# Crystals of space group P6/mmm that contain nitrogen: computed volume per atom and density

We calculated the volume per atom and density of 15 crystals of space group P6/mmm that contain nitrogen. The method was PBE, and the program was VASP 6.6.1. The results are in the table. The mean atomic mass in the table followed directly from each formula.

| crystal | mean atomic mass (u) | volume per atom (Å³) | density (g/cm³) |
|---|---|---|---|
| LaLu2N3 | 88.5 | 15.76 | 9.3 |
| Ta2GaN3 | 78.9 | 12.44 | 10.5 |
| Lu2AlN3 | 69.8 | 14.53 | 8.0 |
| TaN2 | 69.7 | 9.40 | 12.3 |
| Ge4N | 60.9 | 20.12 | 5.0 |
| Y4N3 | 56.8 | 30.57 | 3.1 |
| Zn2SnN2 | 55.5 | 16.04 | 5.7 |
| LuSc2N3 | 51.2 | 13.03 | 6.5 |
| AlIn2N3 | 49.8 | 15.27 | 5.4 |
| Zn2SnN3 | 48.6 | 22.47 | 3.6 |
| Zn2GeN2 | 46.3 | 17.84 | 4.3 |
| Ga2PN | 46.1 | 17.47 | 4.4 |
| Zn2GeN3 | 40.9 | 19.17 | 3.5 |
| Zn2SiN2 | 37.4 | 15.41 | 4.0 |
| Sc3B2N | 28.4 | 17.30 | 2.7 |

We saw a tendency in the table. Where the density was higher, the volume per atom was mostly smaller. Ge4N went against this. Its density was higher than that of Sc3B2N (5.0 g/cm³ against 2.7 g/cm³). Yet its volume per atom was larger: 20.12 Å³ against 17.30 Å³. The mean atomic mass of Ge4N was 60.9 u. For Sc3B2N it was 28.4 u. That difference explained the result. Ge4N had the larger volume per atom but was still the denser of the two, because density is mass per atom over volume per atom.